### Volume per atom and formation energy across crystals of four elements

Below are volume per atom and formation energy of 18 crystals of four elements. The values come from rVV10 calculations run in VASP. Mean atomic mass is not a calculated result. It follows from the formula.

```
crystal             volume per atom (Å³)  mean atomic mass (u)  formation energy (eV/atom)
Si3Ge2SnC2 (P3m1)                   16.7                 46.53                       0.214
TeH4CN2 (P2_1/c)                    14.4                 21.46                      -0.094
GaB3P2N2 (Pmm2)                     14.0                 24.01                      -0.095
TlCu2BSe4 (I-4)                     22.2                 82.27                      -0.103
Bi5PTe3Se3 (P3m1)                   32.0                141.30                      -0.230
PbBiAsI2 (P-6m2)                    45.5                148.98                      -0.262
WSnSe2S2 (P3m1)                     22.7                 87.44                      -0.301
GeBi2Sb2Se7 (P3m1)                  28.3                107.24                      -0.311
WSnSeS3 (P3m1)                      22.1                 79.62                      -0.368
Pt4Se3SO4 (P3m1)                    15.6                 92.77                      -0.432
SnPbTeSe (R3m)                      32.3                133.12                      -0.435
AlGaIn2Se4 (I-42m)                  26.8                 80.28                      -0.591
ZrPtSb2Br2 (Pm)                     27.4                114.94                      -0.636
ScGe2SbS5 (P3m1)                    22.2                 52.48                      -0.820
ZrNbTe2S2 (P-6m2)                   24.3                 83.91                      -0.824
HfSnSeS3 (P3m1)                     24.1                 78.73                      -0.986
Nb3VSe2S6 (P3m1)                    20.3                 56.66                      -1.021
TiSnPb2O6 (P4mm)                    14.5                 67.70                      -2.039
```

PbBiAsI2 has the largest volume per atom, 45.5 Å³. GaB3P2N2 has the smallest, 14.0 Å³. A larger volume per atom generally goes with a higher mean atomic mass, though not in every case. HfSnSeS3 and Pt4Se3SO4 go against this tendency. HfSnSeS3 has the larger volume per atom (24.1 Å³ against 15.6 Å³), yet its mean atomic mass is lower: 78.73 u against 92.77 u. The 3 crystals that contain bismuth have a mean volume per atom of 35.3 Å³. The others average 21.3 Å³. Not all of these crystals are known to be makeable. Some are purely hypothetical, and these calculations cannot tell which can be made.